## Results for single layers: electron affinity, ionisation energy and minimum direct gap

We computed the electron affinity, ionisation energy and minimum direct gap of 6 single layers at the LDA level in SIESTA, and the table gathers the values. Before the calculations reported here, each structure was relaxed with rVV10.

| crystal | electron affinity (eV) | ionisation energy (eV) | minimum direct gap (eV) |
|---|---|---|---|
| Sc2Ge2Se5 | 5.214 | 6.3 | 1.088 |
| Bi4Se3S3 | 4.672 | 5.7 | 1.089 |
| PbAs2Te2Se2 | 4.633 | 5.3 | 0.977 |
| MoS2 | 4.630 | 6.2 | 1.626 |
| GePbI2Br2 | 4.385 | 6.5 | 2.395 |
| In2SiS3 | 2.884 | 5.1 | 2.278 |

As a rule, though not a strict one, the minimum direct gap decreases as the electron affinity increases. Sc2Ge2Se5 and PbAs2Te2Se2 run against this pattern. Sc2Ge2Se5 has the larger electron affinity (5.214 eV vs. 4.633 eV), and still its minimum direct gap, 1.088 eV, is larger than the 0.977 eV found for PbAs2Te2Se2. The 3 crystals that contain selenium have a mean minimum direct gap of 1.051 eV, compared with 2.100 eV for the rest. PbAs2Te2Se2 and MoS2 have almost the same electron affinity (4.633 eV and 4.630 eV) but a clearly different minimum direct gap: 0.977 eV against 1.626 eV. The minimum direct gap is largest for GePbI2Br2 (2.395 eV) and smallest for PbAs2Te2Se2 (0.977 eV).